Calculated values of bulk moduli for 18 crystals of two elements follow. Method: r2SCAN+rVV10. Program: the unnamed code. Mean atomic masses follow from the formulas, not from the calculations.

| crystal | bulk modulus (GPa) | mean atomic mass (u) |
|---|---|---|
| RuO2 (rutile) | 287 | 44.36 |
| HfB2 (AlB2 type) | 258 | 66.70 |
| RuAl (CsCl type) | 225 | 64.03 |
| TiCo (CsCl type) | 198 | 53.40 |
| AlB2 (AlB2 type) | 188 | 16.20 |
| YB6 (CaB6 type) | 181 | 21.97 |
| NiAs (NiAs type) | 153 | 66.81 |
| MgB2 (AlB2 type) | 150 | 15.31 |
| InN (wurtzite) | 144 | 64.41 |
| PtAl2 (fluorite) | 144 | 83.01 |
| PdIn (CsCl type) | 141 | 110.62 |
| TiAl3 (I4/mmm) | 117 | 32.20 |
| Li2O (antifluorite) | 89 | 9.96 |
| MgZn2 (P6_3/mmc) | 78 | 51.69 |
| LaSe (rock salt) | 76 | 108.94 |
| BaS3 (P-42_1m) | 42 | 58.38 |
| LaBr3 (P6_3/m) | 32 | 94.66 |
| Li2Te (antifluorite) | 28 | 47.16 |

The bulk modulus ranges from 28 GPa for Li2Te to 287 GPa for RuO2. No clear link between bulk modulus and mean atomic mass appears here. Of the crystals, 4 contain boron. Their mean bulk modulus is 194 GPa, against 125 GPa for the rest. Similar bulk modulus does not imply similar mean atomic mass: NiAs and MgB2 have 153 GPa and 150 GPa but 66.81 u and 15.31 u.